### Maximum atomic spin moment and outward shift of the neighbours of gallium vacancies

The table below lists the maximum atomic spin moment and outward shift of the neighbours of 13 gallium vacancies, all calculated with r2SCAN in the unnamed plane-wave code.

| crystal | crystal structure | defect | max. spin moment of an atom (μB) | mean outward shift of neighbours (Å) |
|---|---|---|---|---|
| TaGa2SbO8 | Cmmm | Ga vacancy, cell of 23 atoms | 0.8 | 0.106 |
| Ga4CdO7 | C2/c | Ga vacancy (site 2 of 2), cell of 23 atoms | 0.8 | 0.180 |
| CaGa4O7 | C2/c | Ga vacancy (site 2 of 2), cell of 23 atoms | 0.7 | 0.171 |
| YGa2N3 | P3m1 | Ga vacancy (site 1 of 2), cell of 23 atoms | 0.6 | 0.287 |
| Mg3AlGaO6 | R3m | Ga vacancy, cell of 43 atoms | 0.6 | 0.109 |
| YAlGa4N6 | Cm | Ga vacancy (site 2 of 2), cell of 35 atoms | 0.6 | 0.099 |
| AlGa2N3 | P6_3mc | Ga vacancy (site 2 of 2), cell of 47 atoms | 0.6 | 0.174 |
| Ga3InO6 | R3 | Ga vacancy (site 1 of 3), cell of 39 atoms | 0.5 | 0.215 |
| GaInN2 | P-4m2 | Ga vacancy, −0.5% biaxial strain in the (001) plane, cell of 31 atoms | 0.5 | 0.330 |
| Sc3GaO6 | R-3 | Ga vacancy, cell of 39 atoms | 0.4 | 0.122 |
| Ga2Se2S | Imm2 | Ga vacancy, cell of 44 atoms | 0.3 | -0.269 |
| GaInCu2O4 | P-3m1 | Ga vacancy, cell of 31 atoms | 0.2 | 0.203 |
| Ga2CdSe4 | I-4 | Ga vacancy (site 1 of 2), cell of 34 atoms | 0.1 | -0.507 |

We could not find any clear connection between the outward shift of the neighbours and the maximum atomic spin moment in these crystals.